# Calculated electron affinity, ionisation energy and band gap for single layers

The following table gives electron affinity, ionisation energy and band gap for 10 single layers, as calculated by VASP at the revTPSS level. Structure relaxation was carried out with r2SCAN+D3(BJ) prior to the calculations reported here.

| crystal | electron affinity (eV) | ionisation energy (eV) | band gap (eV) |
|---|---|---|---|
| FeSn2C6N6 | 1.616 | 5.52 | 3.904 |
| Mg2H2O3 | 0.834 | 3.86 | 3.028 |
| BiI3 | 3.870 | 6.60 | 2.728 |
| AuBr | 3.190 | 5.35 | 2.160 |
| WS2 | 3.899 | 5.75 | 1.850 |
| In2TeSe | 3.712 | 5.26 | 1.550 |
| ZrSn3S8 | 5.832 | 6.69 | 0.858 |
| As2Se3 | 4.370 | 5.12 | 0.750 |
| Zr2Se3S | 5.190 | 5.84 | 0.648 |
| ZrSn3Se8 | 5.795 | 6.12 | 0.329 |

Of all entries, ZrSn3S8 has the largest electron affinity, at 5.832 eV, and Mg2H2O3 the smallest, at 0.834 eV. Crystals with a larger electron affinity tend to have a smaller band gap. ZrSn3S8 departs from the tendency relative to Zr2Se3S: electron affinity 5.832 eV against 5.190 eV, band gap 0.858 eV against 0.648 eV. Its band gap is thus larger although its electron affinity is larger.